Values of band gap, volume per atom and formation energy for 14 crystals that contain lithium. They were calculated in CP2K with PBE.

\begin{tabular}{lrrrr}
\hline
crystal & structure & band gap (eV) & volume per atom (Å³) & formation energy (eV/atom) \\
\hline
Li3AlGa2O6 & C2/m & 4.1 & 8.986 & -2.196 \\
Li2CO3 & C2/m & 4.5 & 9.461 & -1.800 \\
NaLi3H4 & Pm-3m & 3.6 & 9.947 & -0.310 \\
Li2Ta3NbIn2N8 & C222 & 0.0 & 10.937 & -0.620 \\
Li4NbO4 & I4/m & 0.0 & 11.059 & -2.142 \\
LiTiO3 & P4mm & 0.0 & 11.870 & -2.230 \\
NaLiV2O6 & C2/c & 3.0 & 14.291 & -2.344 \\
Li3Zn & I4/mmm & 0.0 & 16.485 & -0.109 \\
Li18Si3Pb5 & P3m1 & 0.0 & 18.487 & -0.242 \\
LiHg2Si2 & P4/mbm & 0.0 & 20.098 & 0.217 \\
Li2Bi & cubic Laves & 0.0 & 21.451 & -0.202 \\
NaLi2Ga2 & I4/mmm & 0.0 & 21.961 & -0.058 \\
Li2MgGe2Sn & R3m & 0.0 & 22.180 & -0.194 \\
LiBi2 & Cmcm & 0.0 & 28.167 & -0.179 \\
\hline
\end{tabular}

The volume per atom of LiBi2 is 28.167 Å³, the largest here. The volume per atom of Li3AlGa2O6 is 8.986 Å³, the smallest here. The band gap mostly runs against the volume per atom. A larger volume per atom tends to mean a smaller band gap.

NaLiV2O6 goes against this: its volume per atom is larger than that of Li2Ta3NbIn2N8 (14.291 Å³ against 10.937 Å³), yet its band gap is larger (3.0 eV against 0.0 eV). Mean volume per atom: 11.133 Å³ for the 5 crystals that contain oxygen, 18.857 Å³ for the rest.

Measured band gaps are usually larger than those from PBE.